**Single layers: ionisation energy and band gap**

For 7 single layers, the ionisation energy and band gap were calculated with HSE06. The calculations were done in VASP. The table shows the results. The structures used here come from an earlier relaxation with PBEsol.

```
crystal     ionisation energy (eV)  band gap (eV)
BiSb3Se6                     5.807            1.0
Bi3SbTeSe5                   6.036            1.2
TiSn2S6                      6.944            1.4
GaIn2Se3                     6.129            2.6
CdGeI4                       6.289            2.8
MgGeI4                       6.224            3.2
ZnCdF4                      10.461            6.3
```

Most crystals with a higher ionisation energy also show a larger band gap. This does not have to hold for every pair. One exception can be seen when TiSn2S6 is compared with MgGeI4. TiSn2S6 has the higher ionisation energy, 6.944 eV against 6.224 eV. But its band gap is smaller, 1.4 eV against 3.2 eV.